Substitution energy, change in volume per atom and gap between filled and empty levels of tellurium-doped crystals, computed values

Listed here are 7 tellurium-doped crystals together with their substitution energy, change in volume per atom and gap between filled and empty levels, which were computed with rVV10 using the unnamed plane-wave code.

```
crystal    crystal structure                      defect  substitution energy (eV)  change in volume (%)  gap between filled and empty levels (eV)
SnS2                  P6_3mc  Te-doped, cell of 54 atoms                      1.41                 0.449                                     0.774
Bi4Se3                  R-3m  Te-doped, cell of 28 atoms                      0.27                 1.257                                     0.000
Ga3Se2S                 P3m1  Te-doped, cell of 36 atoms                      0.65                 1.385                                     0.349
HfTiSe2S2               P3m1  Te-doped, cell of 24 atoms                      1.63                 2.849                                     0.042
InSe                P6_3/mmc  Te-doped, cell of 32 atoms                      0.47                 1.270                                     0.000
SiS2               CdI2 type  Te-doped, cell of 72 atoms                      1.67                 1.594                                     0.933
GeS2                P4_2/nmc  Te-doped, cell of 24 atoms                      0.96                 3.587                                     0.029
```

In general, a higher substitution energy goes along with a larger gap between filled and empty levels in this set. The tendency does not hold for every pair. Te-doped HfTiSe2S2 has the higher substitution energy (1.63 eV against 1.41 eV for Te-doped SnS2), yet its gap between filled and empty levels of 0.042 eV is smaller than that of Te-doped SnS2, at 0.774 eV. Among the 4 crystals that contain selenium, the gap between filled and empty levels averages 0.098 eV, whereas the others give a mean of 0.579 eV.

The defects are neutral, and their energies refer to atoms exchanged with the pure elements.